Densities of states near the Fermi level of crystals that contain scandium

This table covers 11 crystals that contain scandium. Listed are densities of states near the Fermi level, calculated at the SCAN level with VASP 6.6.1. Crystal structures were relaxed beforehand with r2SCAN. Mean atomic mass is taken from the formula and is not an output of the calculations.

\begin{tabular}{lrrr}
\hline
crystal & structure & DOS within 0.2 eV of the Fermi level (states/eV per atom) & mean atomic mass (u) \\
\hline
MgScGe & P6\_3/mmc & 0.442 & 47.3 \\
ScTiO3 & cubic perovskite & 0.567 & 28.2 \\
Sc2Al & P6\_3/mmc & 1.212 & 39.0 \\
ScTiSi & P4/nmm & 0.754 & 40.3 \\
ScAgSn & half-Heusler & 0.106 & 90.5 \\
Sc2In & P6\_3/mmc & 1.375 & 68.2 \\
Sc2Ga & P6\_3/mmc & 1.314 & 53.2 \\
Sc2FeRuO6 & C2/m & 0.246 & 34.3 \\
ScCdGe & P6\_3mc & 0.417 & 76.7 \\
ScCuSn & half-Heusler & 0.148 & 75.7 \\
Sc3CoC4 & Immm & 0.339 & 30.2 \\
\hline
\end{tabular}

Sc2In has the highest density of states near the Fermi level, 1.375 states/eV per atom, and ScAgSn the lowest, 0.106 states/eV per atom. Knowing density of states near the Fermi level gives no clear indication of mean atomic mass for these crystals. Down the group, density of states near the Fermi level rises at each step: Sc2Al 1.212 states/eV per atom, Sc2Ga 1.314 states/eV per atom, Sc2In 1.375 states/eV per atom.